In the table below, 8 crystals that contain oxygen are listed together with their effective electron mass and band gap, which were calculated with r2SCAN using the unnamed code. All calculations were performed on structures previously relaxed with PBE. The mean atomic mass in the table is not a result of the calculations but follows from the formula.

```
crystal,electron mass (mₑ),mean atomic mass (u),band gap (eV)
W2TeO9 (Cm),0.56,53.3,1.86
NaLaTi4Pb2O12 (P-42m),0.72,48.0,2.07
AlGa2InO6 (Cm),0.27,37.7,2.78
Na2CoSnO4 (C2/m),0.36,36.0,1.14
NaCa2LaTi4O12 (P-42m),0.72,31.3,2.26
Mg4Zn3O7 (R-3m),0.37,29.0,2.46
MgZnSiGeO6 (R3),0.34,28.6,4.08
AlPO4 (P3_121),0.51,20.3,6.25
```

Of the crystals listed, AlPO4 has the largest band gap, at 6.25 eV, and Na2CoSnO4 the smallest, at 1.14 eV. A higher mean atomic mass tends to go with a smaller band gap in this table. NaLaTi4Pb2O12 and Na2CoSnO4 run against this tendency. Although NaLaTi4Pb2O12 has the higher mean atomic mass (48.0 u, compared with 36.0 u for Na2CoSnO4), its band gap of 2.07 eV is larger than the 1.14 eV of Na2CoSnO4. Taken together, the 3 crystals that contain sodium give a mean band gap of 1.82 eV, the remaining ones a mean of 3.49 eV.